# Calculated density of states near the Fermi level and Fermi velocity for crystals that contain copper

The following density of states near the Fermi level and Fermi velocity values were obtained from GPAW calculations with SCAN. The set comprised 14 crystals that contain copper. The geometries used were taken from prior relaxations with r2SCAN. No calculation was needed for the mean atomic mass, which followed from the formula.

| crystal | structure | DOS within 0.2 eV of the Fermi level (states/eV per atom) | mean Fermi velocity (×10⁵ m/s) | mean atomic mass (u) |
|---|---|---|---|---|
| Al2Cu | I4/mmm | 0.3 | 11.7 | 39.2 |
| CuPtMo2 | P4mm | 0.6 | 3.2 | 112.6 |
| CuRuMo2 | P4mm | 0.9 | 2.8 | 89.1 |
| MgCuPI | Pmm2 | 0.5 | 3.3 | 61.4 |
| AlCu3 | Fm-3m | 0.3 | 12.2 | 54.4 |
| TiTaCuRu | P4mm | 0.6 | 2.7 | 98.4 |
| AlCu | R-3m | 0.3 | 9.0 | 45.3 |
| Cu3Ag | C2/m | 0.3 | 10.6 | 74.6 |
| TiCu | P4/nmm | 0.6 | 3.9 | 55.7 |
| Cu2AgSn | Heusler | 0.2 | 12.8 | 88.4 |
| TiCu | WC type | 1.1 | 2.9 | 55.7 |
| Al2Cu | P4/mmm | 0.3 | 10.8 | 39.2 |
| LaCu2 | P6/mmm | 0.6 | 5.7 | 88.7 |
| CuSe | rock salt | 0.5 | 8.4 | 71.3 |

In most cases, the crystals with the higher Fermi velocity showed the lower density of states near the Fermi level. The trend did not hold for TiCu (WC type) compared with TiTaCuRu. Although TiCu (WC type) had the higher Fermi velocity (2.9 ×10⁵ m/s versus 2.7 ×10⁵ m/s), its density of states near the Fermi level (1.1 states/eV per atom) was higher than that of TiTaCuRu (0.6 states/eV per atom). The highest Fermi velocity in the table belonged to Cu2AgSn, at 12.8 ×10⁵ m/s, and the lowest to TiTaCuRu, at 2.7 ×10⁵ m/s.